Calculated densities of states near the Fermi level of crystals of space group Pm

The table lists densities of states near the Fermi level for 8 crystals of space group Pm, calculated with PBEsol in GPAW. The mean atomic mass is not a calculated result. It follows from the chemical formula.

| crystal | DOS within 0.2 eV of the Fermi level (states/eV per atom) | mean atomic mass (u) |
|---|---|---|
| TaWMo6 | 0.553 | 117.56 |
| CuAg4AuSn4 | 0.321 | 116.68 |
| NiPtGe | 0.269 | 108.80 |
| NiPdPt2Ge4 | 0.305 | 105.72 |
| V3WSi2Ge2 | 0.659 | 67.26 |
| HfCoNi2Si4 | 0.458 | 58.39 |
| TiNi2PdSi4 | 0.479 | 48.00 |
| NaZrAl4 | 0.508 | 37.02 |

No clear relation between density of states near the Fermi level and mean atomic mass is seen in this table. V3WSi2Ge2 has the highest density of states near the Fermi level, at 0.659 states/eV per atom. NiPtGe has the lowest, at 0.269 states/eV per atom. Separating the 3 crystals that contain silicon from the others gives mean densities of states near the Fermi level of 0.532 states/eV per atom and 0.391 states/eV per atom, respectively.